Calculations with PET-OMat-S+D3(BJ) in UPET gave the substitution energy, distance to the site's neighbours and change in volume per atom of 11 point defects in crystals that contain chlorine. The table below shows the results.

\begin{tabular}{lrrrrr}
\hline
crystal & crystal structure & defect & substitution energy (eV) & mean distance to neighbours (Å) & change in volume (\%) \\
\hline
BeCl2 & Ibam & Br-doped, cell of 30 atoms & 0.634 & 2.1834 & 1.270 \\
CuAg3Cl4 & P-43m & Zn-doped, cell of 32 atoms & -0.481 & 2.2970 & 0.873 \\
CsICl2 & R-3m & Se-doped, cell of 32 atoms & 1.597 & 2.4190 & -1.036 \\
Cs2AgSbCl6 & Fm-3m & S-doped, cell of 30 atoms & 2.000 & 2.4391 & -1.148 \\
Cs2YAgCl6 & Fm-3m & S-doped, cell of 30 atoms & 2.868 & 2.5176 & -0.155 \\
MgCl2 & CdI2 type & Ag-doped, cell of 27 atoms & 4.846 & 2.6180 & 1.069 \\
Ag3Br2Cl & P-3m1 & Mg-doped, cell of 24 atoms & -2.094 & 2.6360 & -0.652 \\
Na2HCl & R-3m & Se-doped, −0.8\% biaxial strain in the (0001) plane, cell of 28 atoms & 3.224 & 2.7513 & -0.087 \\
Na4AgCl5 & Immm & Se-doped, cell of 30 atoms & 2.669 & 2.8090 & 1.242 \\
CaCl2 & Pnnm & Br-doped, cell of 24 atoms & 0.596 & 2.8603 & 1.019 \\
RbK2Cl3 & I4/mmm & S-doped, cell of 30 atoms & 3.349 & 3.1701 & 0.676 \\
\hline
\end{tabular}

The change in volume per atom ranges from -1.148 % for S-doped Cs2AgSbCl6 to 1.270 % for Br-doped BeCl2. No clear link between the substitution energy and the change in volume per atom appears in these data.

Only neutral defects are considered. The pure elements serve as the source and sink of the exchanged atoms.